## Crystals that contain strontium: effective electron mass and minimum direct gap

Below you will find 10 crystals that contain strontium, together with their effective electron mass and minimum direct gap. These numbers were calculated using VASP 6.6.1 and MS2. Note for beginners: the structures were not relaxed with the same method. That step was done beforehand with r2SCAN. The mean atomic mass in the table is not a result of the calculations. It follows directly from the chemical formula.

```
crystal	structure	electron mass (mₑ)	mean atomic mass (u)	minimum direct gap (eV)
SrCaZr2O6	Cmmm	0.54	40.6	3.703
BaSrTi2O6	P4/mmm	0.61	41.7	2.400
BaSrZr2O6	P4/mmm	0.51	50.3	3.869
Sr2ZrPbO6	Fm-3m	0.38	57.0	3.074
Sr2HfPbO6	Fm-3m	0.31	65.7	2.897
Sr2Si	Pnma	0.26	67.8	0.647
BaSrHf2O6	Imm2	0.58	67.8	4.117
BaSrHf2O6	P4/mmm	0.47	67.8	4.176
Sr2Ge	Pnma	0.24	82.6	0.554
Sr2Sn	Pnma	0.21	98.0	0.359
```

In most cases, a crystal whose mean atomic mass is higher has a smaller effective electron mass. Not every pair follows this. The effective electron mass of BaSrHf2O6 (Imm2) (0.58 mₑ) is larger than that of Sr2ZrPbO6 (0.38 mₑ), even though BaSrHf2O6 (Imm2) has a higher mean atomic mass, 67.8 u against 57.0 u.